Calculated volume per atom, density and formation energy of crystals that contain silicon

The table lists the volume per atom, density and formation energy of 18 crystals that contain silicon, calculated with PBE in GPAW. Unlike the other columns, the mean atomic mass is obtained directly from the formula and not from the calculations.

```json
[
  {"crystal": "TaSiSnC (P3m1)", "mean atomic mass (u)": 84.9, "volume per atom (Å³)": 17.0, "density (g/cm³)": 8.29, "formation energy (eV/atom)": 0.559},
  {"crystal": "Si3Ge5Sn2 (P3m1)", "mean atomic mass (u)": 68.5, "volume per atom (Å³)": 25.0, "density (g/cm³)": 4.54, "formation energy (eV/atom)": 0.092},
  {"crystal": "Si4Ge7Sn (Cm)", "mean atomic mass (u)": 61.6, "volume per atom (Å³)": 23.6, "density (g/cm³)": 4.34, "formation energy (eV/atom)": 0.062},
  {"crystal": "Si3Ge (C2/m)", "mean atomic mass (u)": 39.2, "volume per atom (Å³)": 21.3, "density (g/cm³)": 3.06, "formation energy (eV/atom)": 0.017},
  {"crystal": "Si4SnC5 (Imm2)", "mean atomic mass (u)": 29.1, "volume per atom (Å³)": 11.5, "density (g/cm³)": 4.19, "formation energy (eV/atom)": 0.009},
  {"crystal": "Ag2HgSiTe4 (I-42m)", "mean atomic mass (u)": 119.4, "volume per atom (Å³)": 32.3, "density (g/cm³)": 6.13, "formation energy (eV/atom)": -0.119},
  {"crystal": "VNi3Si8 (Cmmm)", "mean atomic mass (u)": 37.6, "volume per atom (Å³)": 14.0, "density (g/cm³)": 4.47, "formation energy (eV/atom)": -0.225},
  {"crystal": "ZnSiSe3 (R3c)", "mean atomic mass (u)": 66.1, "volume per atom (Å³)": 20.9, "density (g/cm³)": 5.24, "formation energy (eV/atom)": -0.248},
  {"crystal": "Ni2SiGe (Pm)", "mean atomic mass (u)": 54.5, "volume per atom (Å³)": 12.6, "density (g/cm³)": 7.20, "formation energy (eV/atom)": -0.319},
  {"crystal": "V2Pd2Si3Ge (Pm)", "mean atomic mass (u)": 59.0, "volume per atom (Å³)": 15.0, "density (g/cm³)": 6.55, "formation energy (eV/atom)": -0.344},
  {"crystal": "TiTaNb2Si4 (Pmm2)", "mean atomic mass (u)": 65.9, "volume per atom (Å³)": 15.7, "density (g/cm³)": 6.97, "formation energy (eV/atom)": -0.371},
  {"crystal": "ScVSi4 (F222)", "mean atomic mass (u)": 34.7, "volume per atom (Å³)": 14.6, "density (g/cm³)": 3.96, "formation energy (eV/atom)": -0.371},
  {"crystal": "TiCoPt2Si4 (Pm)", "mean atomic mass (u)": 76.2, "volume per atom (Å³)": 14.7, "density (g/cm³)": 8.59, "formation energy (eV/atom)": -0.527},
  {"crystal": "Ti6VW3Si6 (P312)", "mean atomic mass (u)": 66.1, "volume per atom (Å³)": 15.1, "density (g/cm³)": 7.27, "formation energy (eV/atom)": -0.623},
  {"crystal": "Ti3Co3SiGe2 (P-62m)", "mean atomic mass (u)": 54.9, "volume per atom (Å³)": 13.5, "density (g/cm³)": 6.75, "formation energy (eV/atom)": -0.668},
  {"crystal": "ZrSi2N4 (I-42d)", "mean atomic mass (u)": 29.1, "volume per atom (Å³)": 10.7, "density (g/cm³)": 4.50, "formation energy (eV/atom)": -1.053},
  {"crystal": "SiGeO4 (Pnc2)", "mean atomic mass (u)": 27.5, "volume per atom (Å³)": 8.8, "density (g/cm³)": 5.21, "formation energy (eV/atom)": -1.998},
  {"crystal": "ZrSi3O8 (Fmm2)", "mean atomic mass (u)": 25.3, "volume per atom (Å³)": 21.1, "density (g/cm³)": 1.99, "formation energy (eV/atom)": -2.814}
]
```

A higher density tends to accompany a higher mean atomic mass, though not in every case. Contrary to this tendency, the mean atomic mass of Ni2SiGe (54.5 u) is lower than that of Si3Ge5Sn2 (68.5 u), even though the density of Ni2SiGe (7.20 g/cm³) is higher than that of Si3Ge5Sn2 (4.54 g/cm³). For Si3Ge5Sn2, the heavier atoms are more than offset by a larger volume per atom, 25.0 Å³ compared with 12.6 Å³ for Ni2SiGe, and Si3Ge5Sn2 is consequently less dense than Ni2SiGe.